### Calculated lattice parameter c and elastic constant C33 of crystals with the hcp structure

This table holds lattice parameter c and elastic constant C33 of 7 crystals with the hcp structure, all worked out by calculation in SevenNet with SevenNet-l3i5.

| crystal | c (Å) | C33 (GPa) |
|---|---|---|
| Y | 5.7119 | 63.1 |
| Sc | 5.1954 | 103.8 |
| Al | 4.7658 | 79.7 |
| Ti | 4.6214 | 143.4 |
| Pd | 4.5917 | 256.6 |
| Tc | 4.4228 | 397.7 |
| Be | 3.6143 | 210.5 |

Crystals with a larger lattice parameter c mostly have a lower elastic constant C33. One exception: Sc has a larger lattice parameter c than Al, 5.1954 Å against 4.7658 Å, but a higher elastic constant C33, 103.8 GPa against 79.7 GPa. At the top of the range in elastic constant C33 stands Tc, with 397.7 GPa. At the bottom stands Y, with 63.1 GPa.